### Outward shift of the neighbours, maximum shift of a host atom and defect formation energy across point defects in crystals that contain phosphorus

The numbers below are calculated, not measured: outward shift of the neighbours, maximum shift of a host atom and defect formation energy for 15 point defects in crystals that contain phosphorus, obtained with PBE in CP2K 2026.2.

<table>
<tr><th>crystal</th><th>crystal structure</th><th>defect</th><th>mean outward shift of neighbours (Å)</th><th>max. shift of a host atom (Å)</th><th>defect formation energy (eV)</th></tr>
<tr><td>Al6PN5</td><td>P3m1</td><td>Al vacancy (site 1 of 6), cell of 35 atoms</td><td>0.43</td><td>0.55</td><td>5.74</td></tr>
<tr><td>RbTiPBr2</td><td>P-6m2</td><td>Br-on-P antisite, cell of 35 atoms</td><td>0.25</td><td>0.25</td><td>-1.60</td></tr>
<tr><td>In4Sb3P</td><td>Pmm2</td><td>In-on-P antisite, cell of 32 atoms</td><td>0.19</td><td>0.29</td><td>1.33</td></tr>
<tr><td>GaP</td><td>R-3m</td><td>Ga-on-P antisite, +0.75% biaxial strain in the (0001) plane, cell of 28 atoms</td><td>0.08</td><td>0.11</td><td>2.40</td></tr>
<tr><td>Cr2WP3</td><td>P-6m2</td><td>P-on-Cr antisite, cell of 24 atoms</td><td>0.06</td><td>0.11</td><td>3.37</td></tr>
<tr><td>Al3GaSb2P2</td><td>P-4m2</td><td>P-on-Al antisite (next to 2 P and 2 Sb), cell of 32 atoms</td><td>0.04</td><td>0.09</td><td>2.10</td></tr>
<tr><td>AlGa2P3</td><td>P3m1</td><td>Al-on-Ga antisite (site 3 of 4), cell of 48 atoms</td><td>-0.01</td><td>0.01</td><td>-0.42</td></tr>
<tr><td>GaInAsP</td><td>I2_12_12_1</td><td>P-on-Ga antisite, cell of 32 atoms</td><td>-0.02</td><td>0.07</td><td>2.18</td></tr>
<tr><td>AlGaInP3</td><td>P3m1</td><td>P-on-Ga antisite, cell of 24 atoms</td><td>-0.02</td><td>0.17</td><td>2.44</td></tr>
<tr><td>In4As3P</td><td>Amm2</td><td>As-on-In antisite (next to 2 As and 2 P), cell of 32 atoms</td><td>-0.03</td><td>0.04</td><td>1.63</td></tr>
<tr><td>Ga3InAsP3</td><td>P3m1</td><td>P-on-As antisite, cell of 32 atoms</td><td>-0.06</td><td>0.10</td><td>-0.15</td></tr>
<tr><td>YPbPSe</td><td>P4/mmm</td><td>P-on-Se antisite, cell of 32 atoms</td><td>-0.11</td><td>0.11</td><td>1.10</td></tr>
<tr><td>Rb6AsP</td><td>P-6m2</td><td>Rb vacancy (next to 3 As, 1 P and 7 Rb), cell of 23 atoms</td><td>-0.21</td><td>0.76</td><td>0.48</td></tr>
<tr><td>KInP2S7</td><td>C2</td><td>S vacancy (site 2 of 4), cell of 32 atoms</td><td>-0.30</td><td>0.87</td><td>0.85</td></tr>
<tr><td>In2AsP</td><td>P-4m2</td><td>As vacancy, cell of 31 atoms</td><td>-0.31</td><td>0.43</td><td>2.37</td></tr>
</table>

If you compare the outward shift of the neighbours column with the maximum shift of a host atom column, there is no clear pattern between them in this set. The largest maximum shift of a host atom in the table belongs to the S vacancy in KInP2S7 (0.87 Å). The smallest belongs to the Al-on-Ga antisite in AlGa2P3 (0.01 Å).

Note on conventions: neutral defects only, and energies relative to the pure elements as the source or sink of atoms.